This table contains calculated values of work function, net spin moment per atom, surface energy and mean nearest-neighbour distance for 11 films with (110) faces. All calculations were done in Quantum ESPRESSO using PBEsol.

| crystal | crystal structure | film | work function (eV) | net moment per atom (μB) | surface energy (J/m²) | mean nearest-neighbour distance (Å) |
|---|---|---|---|---|---|---|
| MnPd(110) | CsCl type | 13.0 Å | 4.62 | 2.2 | 1.6 | 2.6279 |
| Co(110) | fcc | 4.9 Å | 4.52 | 1.8 | 2.9 | 2.3647 |
| Co2Ni(110) | I4/mmm | 8.6 Å | 4.88 | 1.4 | 2.9 | 2.3963 |
| MnPtAs(110) | half-Heusler | 6.3 Å | 4.69 | 1.3 | 1.3 | 2.5238 |
| CoNi(110) | P4/mmm | 3.4 Å | 4.93 | 1.3 | 2.7 | 2.3267 |
| CoPt(110) | P4/mmm | 5.6 Å | 5.28 | 1.3 | 2.6 | 2.5884 |
| Fe3NiB2(110) | Fmm2 | 3.6 Å | 4.49 | 1.2 | 2.8 | 1.9724 |
| FeB(110) | I4_1/amd | 5.1 Å | 5.31 | 0.8 | 2.6 | 1.9178 |
| TiCrN2(110) | P4/mmm | 8.3 Å | 3.42 | 0.7 | 1.4 | 2.0158 |
| TiTaO4(110) | I4_1md | 4.7 Å | 4.30 | 0.2 | 1.2 | 1.8902 |
| VNiSi(110) | half-Heusler | 9.6 Å | 4.78 | 0.0 | 2.2 | 2.2982 |

The mean nearest-neighbour distance is largest for MnPd(110) (2.6279 Å) and smallest for TiTaO4(110) (1.8902 Å). A larger mean nearest-neighbour distance usually goes together with a larger net spin moment per atom in this table.

The trend is broken by CoPt(110) and Co(110). With 2.5884 Å, CoPt(110) has a larger mean nearest-neighbour distance than Co(110) with 2.3647 Å, but the net spin moment per atom of CoPt(110) (1.3 μB) is smaller than that of Co(110) (1.8 μB). The mean nearest-neighbour distance of CoNi(110) is 2.3267 Å and that of VNiSi(110) is 2.2982 Å, almost equal. Their net spin moments per atom differ clearly, 1.3 μB against 0.0 μB.